Below are 13 films with (110) faces with their surface energy and mean nearest-neighbour distance, as calculated in UPET with PET-OMat-S.

| crystal | crystal structure | film | surface energy (J/m²) | mean nearest-neighbour distance (Å) |
|---|---|---|---|---|
| InCuTe2(110) | I-42d | 6.5 Å | 0.3 | 2.608 |
| NiMoO4(110) | Cmcm | 4.7 Å | 0.6 | 1.839 |
| LuSe(110) | rock salt | 8.0 Å | 0.6 | 2.794 |
| Al4In(110) | I4/mmm | 6.3 Å | 0.6 | 2.895 |
| Ni2SiGe(110) | Pmm2 | 6.9 Å | 0.8 | 2.354 |
| NiRuSi2(110) | P4/mmm | 4.1 Å | 1.1 | 2.446 |
| NbAlNi2(110) | Heusler | 4.2 Å | 1.8 | 2.449 |
| CoMoSi(110) | half-Heusler | 9.8 Å | 1.9 | 2.341 |
| Ti3Mo4(110) | C2/m | 8.5 Å | 2.4 | 2.537 |
| Ni(110) | fcc | 14.7 Å | 2.4 | 2.433 |
| CoNiW2(110) | Pmmm | 8.7 Å | 2.5 | 2.554 |
| TaVRu2(110) | P4/mmm | 6.2 Å | 2.6 | 2.592 |
| WMo3(110) | Cmme | 3.9 Å | 3.0 | 2.466 |

For these crystals, knowing the surface energy tells you little about the mean nearest-neighbour distance. Al4In(110) comes out with the largest mean nearest-neighbour distance, at 2.895 Å, while NiMoO4(110) has the smallest mean nearest-neighbour distance, at 1.839 Å.